Table of surface energy, electron affinity, band gap and ionisation energy for films that contain gallium

The values below are surface energy, electron affinity, band gap and ionisation energy of 13 films that contain gallium, computed with PBEsol as implemented in VASP.

| crystal | crystal structure | film | surface energy (J/m²) | electron affinity (eV) | band gap (eV) | ionisation energy (eV) |
|---|---|---|---|---|---|---|
| GaAgO2(11-20) | P3m1 | 6.3 Å | 0.20 | 5.32 | 0.8 | 6.156 |
| AlGaIn3As5(010) | Cm | 4.2 Å | 0.51 | 3.65 | 1.6 | 5.234 |
| Ga2In2BiP3(010) | Cm | 6.1 Å | 0.56 | 4.64 | 0.2 | 4.813 |
| Ga3In2As5(11-20) | R3m | 6.2 Å | 0.62 | 4.72 | 0.3 | 4.991 |
| Al2Ga3P4N(11-20) | R3m | 7.5 Å | 0.69 | 4.15 | 1.5 | 5.615 |
| GaAlAs2(11-20) | R3m | 12.1 Å | 0.76 | 4.28 | 0.9 | 5.141 |
| Al2GaAs3(100) | Imm2 | 6.0 Å | 0.82 | 5.05 | 0.2 | 5.258 |
| AlGaCu2O4(10-10) | P-3m1 | 5.0 Å | 0.85 | 3.99 | 1.0 | 5.023 |
| Al2GaAs2P(010) | Imm2 | 5.9 Å | 0.90 | 4.99 | 0.4 | 5.345 |
| GaAlN2(110) | P4/mmm | 10.4 Å | 1.24 | 3.72 | 0.7 | 4.390 |
| NbGaO4(100) | C2/m | 11.9 Å | 1.24 | 4.45 | 3.3 | 7.723 |
| LiGaO2(100) | Pna2_1 | 13.5 Å | 1.38 | 3.75 | 2.0 | 5.733 |
| GaPN2O(010) | Cm | 13.2 Å | 2.13 | 4.34 | 2.9 | 7.206 |

A mean band gap of 2.0 eV holds for the 5 crystals that contain oxygen, and a mean of 0.7 eV for all others. Most crystals with a larger band gap also show a higher ionisation energy, although the pattern is not strict. The tendency does not hold for AlGaIn3As5(010) and GaAgO2(11-20). With 1.6 eV against 0.8 eV, AlGaIn3As5(010) leads in band gap, while its ionisation energy of 5.234 eV is lower than the 6.156 eV of GaAgO2(11-20). A further exception is AlGaCu2O4(10-10), which has a larger band gap than Al2GaAs2P(010) (1.0 eV against 0.4 eV) but a lower ionisation energy (5.023 eV against 5.345 eV).